**Lattice parameter a and c-axis Drude plasma energy calculated for crystals of space group P-3m1**

Using the unnamed code, the lattice parameter a and c-axis Drude plasma energy of the 8 crystals of space group P-3m1 collected in this table were computed with r2SCAN.

```
crystal   a (Å)  c-axis Drude plasma energy (eV)
Ti3Al2Mo  4.476                             1.47
Ti3MoGe2  4.475                             4.36
Ti3MoSi2  4.417                             4.09
Zr3CN2    3.276                             6.98
Hf3CN2    3.232                             7.26
Ti3CN2    3.015                             6.54
Sc2HfN3   3.185                             4.52
Ti3Cu2Mo  4.370                             3.79
```

There is a general tendency for the lattice parameter a to be smaller where the c-axis Drude plasma energy is higher. One deviation concerns Ti3MoGe2 and Ti3Cu2Mo, where the c-axis Drude plasma energy is higher for Ti3MoGe2 (4.36 eV, compared with 3.79 eV for Ti3Cu2Mo) but the lattice parameter a of Ti3MoGe2 (4.475 Å) is larger than that of Ti3Cu2Mo (4.370 Å). With 7.26 eV, Hf3CN2 shows the highest c-axis Drude plasma energy in the table, while the lowest c-axis Drude plasma energy, 1.47 eV, belongs to Ti3Al2Mo.